**Minimum direct gaps of crystals that contain calcium**

For 18 crystals that contain calcium, the table gives the minimum direct gaps as calculated with PBE0@PBE in GPAW. The structures were relaxed beforehand with PBE, a different method. Mean atomic mass is fixed by the formula and is not a result of the calculations.

```
crystal,structure,minimum direct gap (eV),mean atomic mass (u)
CaF2,Pnma,10.430,26.0
CaF2,fluorite,10.274,26.0
CaMgF4,Cmcm,8.777,23.4
CaCO3,R-3c,8.141,20.0
Ca2PbF6,P-3m1,7.094,44.6
CaO,rock salt,6.801,28.0
CaYGaO4,I4mm,6.572,37.5
CaHfAl2O6,R32,6.348,36.9
Ca4Al6SO12,I-43m,5.534,23.8
Ca2ZrSnO6,P4/mmm,5.310,38.6
CaZrHfPbO6,F-43m,5.261,61.3
CaTa2O6,P4_2/mnm,5.073,55.3
CaHfSO2,P4/mmm,4.936,56.5
SrCaTeS,R3m,3.930,71.8
CaZn5O6,Cm,3.543,38.6
CaAgOF,P4/nmm,2.173,45.7
K2Ca2BiAs,P4mm,2.148,73.7
Na5SrCaP3,I-4m2,2.045,33.6
```

The minimum direct gap ranges from 2.045 eV for Na5SrCaP3 to 10.430 eV for CaF2 (Pnma). In most cases, a crystal with a larger minimum direct gap has a lower mean atomic mass. CaZrHfPbO6 and Na5SrCaP3 are an exception. With 5.261 eV against 2.045 eV, CaZrHfPbO6 has the larger minimum direct gap, yet its mean atomic mass of 61.3 u is higher than the 33.6 u of Na5SrCaP3. Ca2PbF6 and Ca4Al6SO12 are another exception: Ca2PbF6 has the larger minimum direct gap (7.094 eV against 5.534 eV), but its mean atomic mass is higher (44.6 u against 23.8 u).